## Crystals of three elements and their minimum direct gaps

I calculated the minimum direct gaps of 12 crystals of three elements with LDA (VWN), running FLEUR, and set out the values in the table below. I did not relax the structures with the method used for the properties but beforehand, with r2SCAN+rVV10. The mean atomic mass is derived from the formula of each crystal and not from the calculations.

```
crystal	structure	minimum direct gap (eV)	mean atomic mass (u)
Ge2TeSe	Pmn2_1	0.6	88
CdPbO2	P4/nmm	1.6	88
SiHCl2	P2_1/c	4.3	25
AlGeTe3	P-31m	1.0	96
Pb3Te2Se	P-3m1	0.5	159
PtSnS4	P2/m	1.3	74
HgGeS	P3m1	1.3	102
In2Ge2S5	P-3m1	0.7	59
Ge2SeS	Pmn2_1	1.0	64
PbICl	Pnma	2.6	123
Ge3Te2Se	P3m1	0.6	92
PbIF	P4/nmm	1.6	118
```

The largest minimum direct gap in the table belongs to SiHCl2 and the smallest to Pb3Te2Se. I can see no clear relation between mean atomic mass and minimum direct gap in this table. The 4 crystals that contain selenium have a mean minimum direct gap of 0.7 eV, the others one of 1.8 eV.